# Computed density of states near the Fermi level and work function across films that contain niobium

Listed here are 12 films that contain niobium with their density of states near the Fermi level and work function, each obtained from an RPBE calculation in VASP. Relaxation of the structures had been done with PBE before this step.

\begin{tabular}{lrrrr}
\hline
crystal & crystal structure & film & DOS within 0.2 eV of the Fermi level (states/eV per atom) & work function (eV) \\
\hline
NbIr3(111) & Cu3Au type & 9.1 Å & 0.82 & 5.04 \\
Nb5V2Mn3(010) & – & 11 Å, V at the surface & 1.09 & 4.48 \\
NbW2(010) & Cmmm & 9.1 Å & 0.78 & 4.46 \\
YNbSi4(010) & Amm2 & 7.3 Å & 0.58 & 4.28 \\
Nb5Mn3Fe2(010) & – & 11 Å, Fe at the surface & 1.02 & 4.10 \\
NbSi2(0001) & P6\_422 & 6.6 Å & 0.95 & 3.96 \\
NbN(11-20) & WC type & 7.4 Å & 0.56 & 3.90 \\
TaNbWSi6(001) & – & 13 Å, Nb at the surface & 0.54 & 3.85 \\
ZrNbSiB(11-20) & R3m & 5.1 Å & 0.67 & 3.79 \\
TaNbC2(11-20) & R-3m & 9.5 Å & 0.38 & 3.73 \\
TaNbWC3(010) & Imm2 & 6.7 Å & 0.50 & 3.58 \\
Ti2NbN3(010) & Immm & 8.6 Å & 0.53 & 2.68 \\
\hline
\end{tabular}

Looking across the table, work function and density of states near the Fermi level tend to rise together, although the trend is not strict. Against this trend, NbIr3(111) has a larger work function than Nb5Mn3Fe2(010) (5.04 eV and 4.10 eV), but its density of states near the Fermi level of 0.82 states/eV per atom is lower than the 1.02 states/eV per atom of Nb5Mn3Fe2(010). For work function, the range runs from 2.68 eV for Ti2NbN3(010) up to 5.04 eV for NbIr3(111). Although ZrNbSiB(11-20) and TaNbC2(11-20) have nearly the same work function (3.79 eV and 3.73 eV), their densities of states near the Fermi level differ clearly, at 0.67 states/eV per atom and 0.38 states/eV per atom.